The table collects the calculated elastic constant C11 and formation energy of 16 crystals that contain sulfur, obtained with r2SCAN as implemented in VASP.

| crystal | C11 (GPa) | formation energy (eV/atom) |
|---|---|---|
| PdS (P4_2/mmc) | 159.25 | −0.474 |
| Cd2SeS (R-3m) | 122.22 | −0.672 |
| Ge2TeS (P4/mmm) | 115.44 | 0.027 |
| AgGaS2 (P-4m2) | 112.94 | −0.607 |
| NbCu3S4 (I-42m) | 105.44 | −0.675 |
| Ga2SiS (I-42d) | 102.04 | −0.339 |
| ScCuS2 (R-3m) | 91.08 | −1.412 |
| Pb3TeSeS (P3m1) | 85.90 | −0.607 |
| AlGaAg2S4 (I-42m) | 83.95 | −0.745 |
| AgSbS2 (R3m) | 82.48 | −0.145 |
| Cd5HgSeS5 (P31m) | 82.11 | −0.690 |
| InS (rock salt) | 72.94 | −0.538 |
| Cd2TeS (P3m1) | 68.56 | −0.631 |
| Hg6Se5S (R3) | 68.40 | −0.227 |
| TlAgS2 (I-42d) | 63.27 | −0.228 |
| PbS (P4_2/mmc) | 31.93 | −0.231 |

The highest elastic constant C11 in the table is found for PdS (159.25 GPa), and the lowest elastic constant C11 for PbS (31.93 GPa). A clear correlation between formation energy and elastic constant C11 is not found in the present data.